For 7 crystals that contain selenium, we calculated the band gap, effective electron mass and effective hole mass with PBE+D3(BJ), using Quantum ESPRESSO 7.5. The results are collected in the table below. We include the mean atomic mass for reference. It is obtained from the formula, not computed.

```
crystal     structure  band gap (eV)  electron mass (mₑ)  mean atomic mass (u)  hole mass (mₑ)
AlAuSe2        Pmn2_1          0.347               0.419                  95.5             0.3
In8Se5S3           Cm          0.461               0.090                  88.1             0.2
Al2Tl2Se3S       P3m1          0.615               0.095                  91.5             0.3
AlPSe4           I222          1.002               0.623                  62.3             1.2
Ga2SeS         P6_3mc          1.185               0.157                  62.6             0.3
Zn5Se3S2        I-4m2          1.562               0.128                  62.8             0.3
SrLi4Se2F2     P4/mmm          1.608               0.527                  34.6             0.4
```

The band gap is largest for SrLi4Se2F2 (1.608 eV) and smallest for AlAuSe2 (0.347 eV). Crystals with a higher mean atomic mass mostly show a smaller band gap, although not every pair need follow this. One departure concerns Zn5Se3S2 and AlPSe4. With 62.8 u, Zn5Se3S2 has a higher mean atomic mass than AlPSe4 with 62.3 u, but its band gap is larger: 1.562 eV compared with 1.002 eV. For AlPSe4 and Zn5Se3S2 the mean atomic mass is nearly the same, 62.3 u and 62.8 u, whereas the band gap differs clearly: 1.002 eV for AlPSe4 and 1.562 eV for Zn5Se3S2.